Table of shear modulus and mean nearest-neighbour distance for crystals that contain nitrogen

Listed are 14 crystals that contain nitrogen with their shear modulus and mean nearest-neighbour distance, as calculated in SevenNet 0.13.0 with SevenNet-0.

```
crystal           shear modulus (GPa)  mean nearest-neighbour distance (Å)
Al3Ga4InN8 (Cm)                 89.29                                1.942
YAl7N8 (Cmmm)                  145.92                                2.003
NbCrMoN3 (Imm2)                 52.31                                2.080
Ti2INF2 (Pmmm)                  49.23                                2.160
Zr2TiN3 (P2_1/m)               109.20                                2.213
Sc3GaN4 (R-3m)                 101.73                                2.214
TiNb3N4 (P-6m2)                139.77                                2.217
Ta2NbN3 (Amm2)                 152.15                                2.227
Zr2VCN2 (P-3m1)                 53.72                                2.230
ZrHfNbN3 (P3m1)                 84.47                                2.236
HfTaNbN3 (Amm2)                138.15                                2.255
Zr4NbN5 (Immm)                  86.03                                2.274
Zr6CN5 (C2/m)                  109.19                                2.304
Li2Cd2PN (R3m)                  11.18                                2.362
```

The mean nearest-neighbour distance and the shear modulus did not follow each other in any clear way here. Although TiNb3N4 and Zr2VCN2 were close in mean nearest-neighbour distance (2.217 Å, 2.230 Å), their shear modulus was not: 139.77 GPa for TiNb3N4, 53.72 GPa for Zr2VCN2.